# Values of net spin moments per atom for crystals that contain sulfur

The following table covers 8 crystals that contain sulfur. It shows their calculated net spin moments per atom, obtained with r2SCAN+rVV10 in VASP. These results rest on structures relaxed with PBEsol, which is another method than the one used here. Keep in mind that the mean atomic mass is fixed by the formula. It is not an outcome of the calculations.

```
crystal           mean atomic mass (u)  net moment per atom (μB)
LiFeS2 (P-3m1)                   31.73                     0.000
Fe3S4 (C2/m)                     42.25                     0.372
NaVS2 (R-3m)                     34.51                     0.500
NaPrS2 (R-3m)                    57.01                     0.500
V2Te2S (P-6m2)                   77.83                     0.623
CrGe2S3 (Immm)                   48.91                     0.667
Cr2HgS4 (spinel)                 61.83                     0.857
SmS (rock salt)                  91.21                     2.915
```

Of all the crystals here, SmS has the largest net spin moment per atom, with 2.915 μB. The smallest net spin moment per atom is found for LiFeS2, with 0.000 μB. For most crystals here, the mean atomic mass and the net spin moment per atom change in the same direction. A higher mean atomic mass usually comes with a larger net spin moment per atom. Not every pair fits. Compare Fe3S4 (mean atomic mass 42.25 u, net spin moment per atom 0.372 μB) with NaVS2 (mean atomic mass 34.51 u, net spin moment per atom 0.500 μB). The mean atomic mass is higher for Fe3S4, and yet the net spin moment per atom is smaller.